This table gives the Fermi velocity, formation energy and mean nearest-neighbour distance of 12 crystals of three elements. The figures were calculated, using PBEsol within Quantum ESPRESSO.

```
crystal,structure,mean Fermi velocity (×10⁵ m/s),formation energy (eV/atom),mean nearest-neighbour distance (Å)
CoPtO2,R-3m,6.618,-0.929,1.91
WSiC2,P-4m2,4.002,0.458,1.94
CuHgO2,P3m1,1.933,-0.259,1.99
CuSiC,half-Heusler,6.244,1.341,2.25
MnCr2Co,P3m1,2.289,0.169,2.43
Zr2SeC,R-3m,3.637,-1.245,2.43
LiAuSe,P4/mmm,6.502,-0.317,2.49
LiAl2Ru,Heusler,7.327,-0.470,2.59
TiZn2Pd,Heusler,3.147,-0.406,2.63
Nb2CuRu,P4/mmm,3.333,-0.015,2.71
LiAg2Ge,Heusler,10.373,-0.186,2.73
CrAuTe2,P-3m1,5.274,0.017,2.80
```

For the mean nearest-neighbour distance, the extremes are CrAuTe2 (2.80 Å) and CoPtO2 (1.91 Å), the former being the largest and the latter the smallest. Across the table, the mean nearest-neighbour distance does not follow the Fermi velocity in any clear way. The crystals CoPtO2 and LiAuSe have nearly the same Fermi velocity (6.618 ×10⁵ m/s and 6.502 ×10⁵ m/s) but clearly different mean nearest-neighbour distances (1.91 Å and 2.49 Å).